# The volume per atom, density and formation energy of crystals that contain tellurium

Calculated volume per atom, density and formation energy are given for 7 crystals that contain tellurium. The calculations were done with PBE in GPAW. No calculation gives the mean atomic mass. It is read from the formula.

| crystal | structure | mean atomic mass (u) | volume per atom (Å³) | density (g/cm³) | formation energy (eV/atom) |
|---|---|---|---|---|---|
| CrWTeO9 | P3m1 | 42.29 | 13.248 | 5.30 | -1.3183 |
| MgZn2Te3 | P3m1 | 89.64 | 30.998 | 4.80 | -0.5883 |
| AlAuTeS | R3m | 95.90 | 27.125 | 5.87 | -0.3530 |
| GaInTeSe | C2 | 97.78 | 30.079 | 5.40 | -0.3495 |
| PdTe2 | CdI2 type | 120.54 | 25.114 | 7.97 | -0.3314 |
| Cu2HgSiTe4 | I-42m | 108.27 | 28.818 | 6.24 | -0.1269 |
| GaGeSnSb3Te8 | Pm | 117.65 | 30.662 | 6.37 | -0.0557 |

Of all entries, the density of PdTe2 is highest (7.97 g/cm³). That of MgZn2Te3 is lowest (4.80 g/cm³). A tendency is seen between density and mean atomic mass. Where the density is higher, the mean atomic mass is mostly higher too. Against this tendency, the mean atomic mass of CrWTeO9 (42.29 u) is lower than that of MgZn2Te3 (89.64 u), although CrWTeO9 has a higher density (5.30 g/cm³ against 4.80 g/cm³). Why is MgZn2Te3 less dense than CrWTeO9 despite heavier atoms? The volume per atom is 30.998 Å³ for MgZn2Te3 and 13.248 Å³ for CrWTeO9. Density equals the mean atomic mass divided by this volume, so the larger volume of MgZn2Te3 explains the result. The density is almost equal for CrWTeO9 (5.30 g/cm³) and GaInTeSe (5.40 g/cm³). The mean atomic mass, however, is 42.29 u for CrWTeO9 and 97.78 u for GaInTeSe.